A table of point defects in crystals that contain bismuth with defect formation energy and maximum shift of a host atom

Here are 10 point defects in crystals that contain bismuth. We calculated their defect formation energy and maximum shift of a host atom with PBE+D3(BJ), using Quantum ESPRESSO.

```
crystal   crystal structure                                                                               defect  defect formation energy (eV)  max. shift of a host atom (Å)
BiF5                   I4/m                                                         Bi vacancy, cell of 23 atoms                        11.570                            2.2
LiBiO2                 Pmm2  O vacancy (next to 2 Li), +4.5% biaxial strain in the (100) plane, cell of 31 atoms                         3.971                            0.3
Bi4Se3                 R-3m                                                     C interstitial, cell of 29 atoms                         3.938                            1.0
BiTe                  P-3m1                                                     B interstitial, cell of 37 atoms                         3.262                            0.4
Bi2Te3                 R-3m         Bi interstitial, −2.25% biaxial strain in the (0001) plane, cell of 36 atoms                         2.958                            0.3
BiSbTe3                R-3m                                          Te vacancy (next to 6 Sb), cell of 29 atoms                         1.986                            0.1
BiSb3Te6                R3m                                           Sb vacancy (site 2 of 3), cell of 29 atoms                         1.738                            0.2
Bi2SbTe3               P3m1                                           Bi vacancy (site 3 of 4), cell of 35 atoms                         1.689                            0.4
BiSCl                  Pnma                                                     S interstitial, cell of 25 atoms                         1.440                            0.7
In2BiSb                P4mm                                                     F interstitial, cell of 33 atoms                        −2.197                            0.7
```

Which crystal has the largest maximum shift of a host atom? That's the Bi vacancy in BiF5, at 2.2 Å. The smallest belongs to the Te vacancy in BiSbTe3, at 0.1 Å. Sort by the defect formation energy and look at the maximum shift of a host atom. It jumps around. No clear relation. Mean maximum shift of a host atom: 0.3 Å for the 5 crystals that contain tellurium, 1.0 Å for the others. The defects are neutral. Their energies are for atoms exchanged with the pure elements.